## Calculated net spin moment per atom, density and volume per atom of crystals that contain tin

The table below lists the net spin moment per atom, density and volume per atom of 8 crystals that contain tin, all calculated with PBEsol in VASP 6.6.1.

| crystal | net moment per atom (μB) | density (g/cm³) | volume per atom (Å³) |
|---|---|---|---|
| CoAu2Sn (P-6m2) | 0.5 | 12.358 | 19.201 |
| Co3Cu2AgSn2 (Pmm2) | 0.4 | 9.813 | 13.732 |
| Co4GeSn (P-6m2) | 0.3 | 9.669 | 12.224 |
| FeSnBi2O6 (R3) | 0.4 | 8.638 | 13.236 |
| LaGdAg4Sn4 (P4mm) | 0.7 | 8.523 | 23.428 |
| Mn3Sn2IN (R3m) | 0.7 | 8.021 | 16.064 |
| CuSnO3 (R32) | 0.2 | 6.781 | 11.277 |
| KRuSn2O6 (P4/mmm) | 0.5 | 6.057 | 12.983 |

Broadly speaking, the net spin moment per atom and the volume per atom rise together, though there are some exceptions. KRuSn2O6 goes against this. Its net spin moment per atom is larger than that of Co3Cu2AgSn2 (0.5 μB against 0.4 μB), yet its volume per atom is smaller (12.983 Å³ against 13.732 Å³). The volume per atom ranges from 11.277 Å³ for CuSnO3 up to 23.428 Å³ for LaGdAg4Sn4. The calculations say nothing about whether all these crystals can be made, and a number of them exist only on paper.